Listed here are 10 crystals of two elements together with their shear modulus, mean nearest-neighbour distance and longitudinal speed of sound. The values come from EAM calculations run in LAMMPS 22 Jul 2025.

| crystal | shear modulus (GPa) | mean nearest-neighbour distance (Å) | longitudinal speed of sound (km/s) |
|---|---|---|---|
| AgPb (P4/nmm) | 15 | 2.9821 | 2.7 |
| ZrW (Cmmm) | 54 | 2.8836 | 4.4 |
| AlAg (P-3m1) | 26 | 2.8572 | 4.4 |
| TiTa (Cmmm) | 49 | 2.8372 | 4.4 |
| CuAu (P4/mmm) | 34 | 2.7080 | 3.3 |
| CoPd3 (Cu3Au type) | 62 | 2.7028 | 5.1 |
| CoPt (NiAs type) | 66 | 2.6093 | 4.4 |
| FeCo3 (Cu3Au type) | 50 | 2.5161 | 5.2 |
| Co4Ag (C2) | 47 | 2.5072 | 4.9 |
| FeNi2 (P2/m) | 137 | 2.4357 | 7.1 |

The shear modulus is highest for FeNi2 and lowest for AgPb, with values of 137 GPa and 15 GPa. In most cases, a crystal whose shear modulus is higher also has a higher longitudinal speed of sound. For CoPt and FeCo3, the relation is reversed. The shear modulus of CoPt is higher (66 GPa against 50 GPa), but its longitudinal speed of sound is lower (4.4 km/s against 5.2 km/s). The 3 crystals that contain silver have a mean shear modulus of 29 GPa, while the others have a mean of 65 GPa.